## Table: lattice parameter b and lattice parameter a of crystals of space group P2/m that contain gold

Listed below are the lattice parameter b and lattice parameter a of 14 crystals of space group P2/m that contain gold, as calculated with r2SCAN in VASP. The mean atomic mass in the table is not a calculated result. It follows directly from the formula. A calculation of this kind doesn't tell us whether a crystal can be made. Some of the crystals listed here exist only on paper.

| crystal | b (Å) | mean atomic mass (u) | a (Å) |
|---|---|---|---|
| CoNiAu2Sn4 | 4.12 | 123.30 | 5.2965 |
| CoCuAu2Sn4 | 4.17 | 123.91 | 5.3033 |
| CoAu3Sn4 | 4.18 | 140.59 | 5.4891 |
| NiAu3Sn4 | 4.21 | 140.56 | 5.4901 |
| In4Ni7Au | 4.26 | 88.93 | 5.2917 |
| Au3PdSn4 | 4.27 | 146.52 | 5.6330 |
| CuAu3Sn2Sb2 | 4.31 | 141.92 | 5.4678 |
| CuAu3Sn4 | 4.32 | 141.16 | 5.4560 |
| CuAu3Sb4 | 4.35 | 142.69 | 5.4791 |
| InAu2PdSn4 | 4.36 | 136.25 | 5.5867 |
| In4Cu7Au | 4.37 | 91.76 | 5.4334 |
| InCuAu2Sn4 | 4.38 | 130.89 | 5.4906 |
| InAgAu2Sn4 | 4.41 | 136.43 | 5.6251 |
| Cu7AuO4 | 5.98 | 58.82 | 4.3009 |

In most cases, the crystal with the higher mean atomic mass also has the larger lattice parameter a. This does not hold for CuAu3Sn2Sb2 and InAu2PdSn4. The mean atomic mass of CuAu3Sn2Sb2 is higher (141.92 u against 136.25 u), but its lattice parameter a of 5.4678 Å is smaller than the 5.5867 Å of InAu2PdSn4.

A further case that runs against the tendency: CuAu3Sn4 has a higher mean atomic mass than InCuAu2Sn4 (141.16 u and 130.89 u), and still its lattice parameter a is smaller, at 5.4560 Å compared with 5.4906 Å for InCuAu2Sn4. The largest lattice parameter a in the table belongs to Au3PdSn4, with 5.6330 Å, and the smallest to Cu7AuO4, with 4.3009 Å.